**Films with (100) faces that contain silicon: surface energy and mean nearest-neighbour distance**

The table below gives the surface energy and mean nearest-neighbour distance of 14 films with (100) faces that contain silicon, calculated with PET-MAD-S 1.6 in UPET 0.3.1.

| crystal | crystal structure | film | surface energy (J/m²) | mean nearest-neighbour distance (Å) |
|---|---|---|---|---|
| LaTiSi2(100) | Pmn2_1 | 5.6 Å | 1.1 | 2.59 |
| WSiGe(100) | P4/nmm | 11.4 Å | 2.4 | 2.57 |
| ScZr3Si4(100) | Imm2 | 9.5 Å | 2.3 | 2.56 |
| NbSiAs(100) | P4/nmm | 7.0 Å | 2.0 | 2.56 |
| Cd3Os4Si3(100) | C2/m | 21.0 Å | 1.3 | 2.52 |
| HfTiSi2(100) | Pmn2_1 | 5.5 Å | 2.0 | 2.49 |
| HfSi2(100) | Fddd | 5.1 Å | 2.0 | 2.48 |
| PtSi(100) | Pnma | 5.6 Å | 1.5 | 2.37 |
| TiVCo2Si2(100) | Pmn2_1 | 7.2 Å | 3.0 | 2.29 |
| Co2NiSi6(100) | I4/mmm | 7.5 Å | 1.7 | 2.28 |
| Ru2SiC(100) | P2_1 | 13.2 Å | 2.2 | 2.07 |
| Si2GeC(100) | Pmn2_1 | 9.9 Å | 0.6 | 1.99 |
| Mg2SiSnN4(100) | I-4 | 9.5 Å | 3.1 | 1.86 |
| MgSiO3(100) | Pnma | 7.4 Å | 1.6 | 1.77 |

Judged from this table, surface energy and mean nearest-neighbour distance are not related in any obvious manner.